## Density of states near the Fermi level and lattice parameter c of crystals of the NiAs type: calculated values

Listed below are 9 crystals of the NiAs type with their density of states near the Fermi level and lattice parameter c, calculated in Quantum ESPRESSO at the LDA level.

```
crystal  DOS within 0.2 eV of the Fermi level (states/eV per atom)   c (Å)
AlRh                                                          0.64  7.7833
CoSi                                                          0.47  4.9295
CrP                                                           0.59  5.9050
CdSe                                                          0.08  6.5063
MoP                                                           0.42  6.3672
GaSi                                                          0.42  5.5538
AuSn                                                          0.32  5.4940
SiC                                                           0.11  4.7020
HfSe                                                          0.30  7.3292
```

Within this table, knowing the lattice parameter c of a crystal does not indicate its density of states near the Fermi level. The lattice parameter c ranges from 4.7020 Å for SiC to 7.7833 Å for AlRh. The 3 crystals that contain silicon have a mean lattice parameter c of 5.0618 Å, the others a mean of 6.5642 Å.